# Point defects in crystals that contain nitrogen: calculated distance to the site's neighbours, density of states near the Fermi level and change in volume per atom

We report the distance to the site's neighbours, density of states near the Fermi level and change in volume per atom of 10 point defects in crystals that contain nitrogen. Each value was calculated with PBEsol, as implemented in VASP.

\begin{tabular}{lrrrrr}
\hline
crystal & crystal structure & defect & mean distance to neighbours (Å) & DOS within 0.4 eV of the Fermi level (states/eV per atom) & change in volume (\%) \\
\hline
WN & wurtzite & 25\% Ti & 1.91 & 0.521 & 0.41 \\
Nb2Cr2CN & P4mm & Ti-doped, cell of 24 atoms & 2.11 & 0.497 & 1.43 \\
ZrHf2Ti4N7 & I4mm & 14.3\% Cl & 2.76 & 0.420 & 12.52 \\
Nb2CN & P-3m1 & Bi-doped, +2\% biaxial strain in the (0001) plane, cell of 36 atoms & 2.42 & 0.378 & 0.98 \\
ZrHfN2 & P-3m1 & Bi-doped, cell of 32 atoms & 2.43 & 0.258 & 2.52 \\
ZrHf4N5 & I4/mmm & 25\% Sn & 2.63 & 0.252 & 12.34 \\
AlGa2AsN2 & P3m1 & O-doped, cell of 24 atoms & 2.11 & 0.189 & 1.51 \\
Hf6C5N & C2/m & 8.33\% Zr & 2.31 & 0.155 & 0.36 \\
Ta2NbN3 & P3 & 8.33\% Sb & 2.31 & 0.143 & 2.19 \\
AlGaPN & Pmm2 & 12.5\% Ge & 1.98 & 0.066 & 0.34 \\
\hline
\end{tabular}

The highest density of states near the Fermi level in the set belongs to WN with 25% Ti, at 0.521 states/eV per atom, while AlGaPN with 12.5% Ge has the lowest density of states near the Fermi level, at 0.066 states/eV per atom. Across these crystals, the density of states near the Fermi level does not follow the change in volume per atom in any clear way.